### Calculated band gaps of crystals that contain bismuth

For 10 crystals that contain bismuth, the band gaps listed here come from calculations with revTPSS, carried out in VASP. The structures themselves were not optimized in this step but had already been relaxed with r2SCAN+D3(BJ). The mean atomic mass does not come from the calculations at all but simply from the composition in the formula.

| crystal | mean atomic mass (u) | band gap (eV) |
|---|---|---|
| Bi2TeI (R-3m) | 168.12 | 0.00 |
| NbBiTe4 (P2_1/m) | 135.38 | 0.00 |
| AuBiH4 (Cmmm) | 68.33 | 0.00 |
| Ag2Bi2SO3 (Imm2) | 89.22 | 0.29 |
| AuBiF4 (Cmmm) | 80.32 | 0.46 |
| AuBiCl4 (Cmmm) | 91.29 | 0.98 |
| Li2Bi2SO3 (Imm2) | 63.99 | 1.44 |
| Na2Bi2SO3 (Imm2) | 68.00 | 1.65 |
| BiI3 (R-3) | 147.42 | 2.56 |
| Bi2O3 (Fd-3m) | 93.19 | 2.63 |

Knowing the band gap of a crystal here says little about its mean atomic mass, as the two do not follow each other in any clear way.

The calculations leave aside whether these crystals can all be synthesised, and indeed some of them are known only on paper.